# Fermi velocity and density of states near the Fermi level of crystals that contain titanium

Below you'll find Fermi velocity and density of states near the Fermi level for 17 crystals that contain titanium. These are calculated values. I used FLEUR with revPBE. Before these runs, the structures were relaxed with a different method, PBE.

| crystal | structure | mean Fermi velocity (×10⁵ m/s) | DOS within 0.2 eV of the Fermi level (states/eV per atom) |
|---|---|---|---|
| Ti2Ni | antifluorite | 1.8 | 1.822 |
| TiMoC | P3m1 | 2.0 | 0.610 |
| TiTaCo2 | P4/mmm | 2.7 | 0.855 |
| TiPd | Pmma | 2.9 | 1.203 |
| TiCrCN | P4/mmm | 3.0 | 0.552 |
| TiTa3 | Cmmm | 3.3 | 1.660 |
| TiSi2 | fluorite | 3.6 | 1.100 |
| TiVGe2 | Pmm2 | 3.9 | 0.665 |
| TiSi | Cmmm | 4.3 | 0.594 |
| HfTiSi2 | Pmmm | 4.4 | 0.514 |
| ZrTiSi2 | Pmmm | 4.4 | 0.518 |
| TiTaSi2 | Pmmm | 5.0 | 0.550 |
| TiWN | P3m1 | 5.2 | 0.427 |
| Ti2CN | R-3m | 5.9 | 0.339 |
| HfTiCN | P4/mmm | 6.7 | 0.293 |
| TiN | rock salt | 7.0 | 0.425 |
| ZrTiN2 | P4/mmm | 7.2 | 0.427 |

The highest density of states near the Fermi level in the table belongs to Ti2Ni (1.822 states/eV per atom). The lowest belongs to HfTiCN (0.293 states/eV per atom). Fermi velocity and density of states near the Fermi level tend to go opposite ways. Where the Fermi velocity is higher, the density of states near the Fermi level is usually lower. TiTa3 and TiMoC go against this. TiTa3 has the higher Fermi velocity of the two (3.3 ×10⁵ m/s against 2.0 ×10⁵ m/s), but its density of states near the Fermi level is higher: 1.660 states/eV per atom against 0.610 states/eV per atom. Of these crystals, 6 contain nitrogen. Their mean density of states near the Fermi level is 0.410 states/eV per atom, against 0.917 states/eV per atom for the rest.